# Longitudinal speed of sound and maximum zone-centre phonon frequency without LO shift computed for crystals of space group R-3m that contain nitrogen

This table lists the longitudinal speed of sound and maximum zone-centre phonon frequency without LO shift of 9 crystals of space group R-3m that contain nitrogen, calculated with SevenNet-l3i5+D3(BJ) in SevenNet.

```
crystal   longitudinal speed of sound (km/s)  max. phonon at Γ, no LO shift (cm⁻¹)
NaN3                                   4.730                                2210.6
Sc4InN5                                8.288                                 689.0
Sc4GaN5                                8.581                                 710.9
Si5PbN8                                8.843                                 904.9
YSc4N5                                 8.881                                 675.9
Sc5Al3N8                               9.318                                 808.9
Sc4AlN5                                9.391                                 764.0
HfSi5N8                                9.803                                 942.0
ZrSi5N8                               10.595                                 932.0
```

Within the table, the longitudinal speed of sound is highest for ZrSi5N8, at 10.595 km/s, and lowest for NaN3, at 4.730 km/s. No systematic connection between the longitudinal speed of sound and the maximum zone-centre phonon frequency without LO shift is apparent in these data. The mean longitudinal speed of sound is 9.747 km/s for the 3 crystals that contain silicon and 8.198 km/s for the rest of the table.